# Table of formation energy and volume per atom for crystals that contain lanthanum

Calculations with PBEsol in Quantum ESPRESSO gave the formation energy and volume per atom of 13 crystals that contain lanthanum, which are collected in this table.

```
crystal,structure,formation energy (eV/atom),volume per atom (Å³)
LaScAl2O6,R3,-3.3272,10.381
LaYBe2O5,Cc,-3.1980,10.711
LaTaO4,Cmc2_1,-3.3093,13.493
LaVO4,I4_1/amd,-3.1066,14.966
LaRu3SiGe,P6/mmm,-0.5434,16.721
La2Zn3Ni2Pd2Ge3,P-3m1,-0.5226,17.020
LaPt2Si,R-3m,-1.0152,19.792
LaAl3,P6_3/mmc,-0.4522,21.664
La2In8Rh,P4/mmm,-0.5098,24.358
Li3La,Cu3Au type,0.3068,26.345
La2Bi,I4/mmm,-0.7790,32.661
LaYTe3,P3m1,-1.3381,33.651
Sr6Ca5La3,Pm,0.1151,43.465
```

The volume per atom ranged from 10.381 Å³ for LaScAl2O6 to 43.465 Å³ for Sr6Ca5La3. Crystals with a higher formation energy mostly had a larger volume per atom as well. The tendency did not hold for La2Zn3Ni2Pd2Ge3 and LaYTe3. La2Zn3Ni2Pd2Ge3 had a formation energy of −0.5226 eV/atom and a volume per atom of 17.020 Å³, while LaYTe3 had −1.3381 eV/atom and 33.651 Å³, so the higher formation energy came with the smaller volume per atom. Averaged over the 4 crystals that contain oxygen, the volume per atom was 12.388 Å³. For the rest it was 26.186 Å³.